The following data cover 9 crystals that contain oxygen. Their band gap, formation energy and density were calculated with PBE+D3, using SIESTA 5.4.2.

| crystal | structure | band gap (eV) | formation energy (eV/atom) | density (g/cm³) |
|---|---|---|---|---|
| NaHO | Pbcm | 3.5 | -1.466 | 2.3 |
| SiO2 | P3_221 | 5.8 | -2.776 | 2.7 |
| SiCO4 | C222_1 | 6.5 | -1.843 | 2.9 |
| Al2In2SiO8 | C2/m | 1.8 | -2.337 | 5.0 |
| La2O3 | P-3m1 | 3.9 | -3.497 | 6.6 |
| CdBiBrO2 | P2_1/m | 2.6 | -1.203 | 6.9 |
| Ag3BiO3 | R3c | 1.5 | -0.408 | 8.1 |
| SnPbO3 | R3c | 1.2 | -1.479 | 8.6 |
| SiSnPb2O6 | R-3 | 1.0 | -1.722 | 9.0 |

Of the crystals listed, SiSnPb2O6 has the highest density (9.0 g/cm³) and NaHO the lowest density (2.3 g/cm³). The densities and band gaps broadly run in opposite directions: crystals with a higher density mostly show a smaller band gap. One departure from the tendency involves SiCO4 and NaHO. Although SiCO4 has the higher density of the two, at 2.9 g/cm³ against 2.3 g/cm³, its band gap of 6.5 eV is larger than the 3.5 eV of NaHO.